Crystals of three elements: band gaps

For 14 crystals of three elements, the band gaps were calculated with HSE06+D3(BJ) using VASP, and the results are given below. The crystal structures were relaxed beforehand with PBEsol. The mean atomic mass is taken from the formula rather than from the calculations.

| crystal | structure | mean atomic mass (u) | band gap (eV) |
|---|---|---|---|
| Na2CdSn | P6_3/mmc | 69 | 0.0 |
| LiAgTe | P4/nmm | 81 | 0.0 |
| Ga3SbAs2 | P3m1 | 80 | 0.3 |
| CdGeAs2 | I-42d | 84 | 0.5 |
| HgCdSe2 | P3m1 | 118 | 0.6 |
| Cd2TeS | P3m1 | 96 | 0.9 |
| GaAlSb2 | R3m | 85 | 1.1 |
| Na3PSe4 | I-43m | 52 | 2.0 |
| MgGeP2 | I-42d | 40 | 2.1 |
| Zn2SeS | P3m1 | 60 | 2.7 |
| CdGeO3 | R-3c | 47 | 2.8 |
| SrCaH4 | Pmc2_1 | 22 | 4.1 |
| Li2ZnCl4 | spinel | 32 | 5.9 |
| SiGeO4 | P6_3mc | 27 | 6.0 |

Where the band gap is larger, the mean atomic mass is mostly lower. Cd2TeS and Na2CdSn go against this tendency. The band gap of Cd2TeS is larger (0.9 eV against 0.0 eV), yet its mean atomic mass is higher: 96 u against 69 u.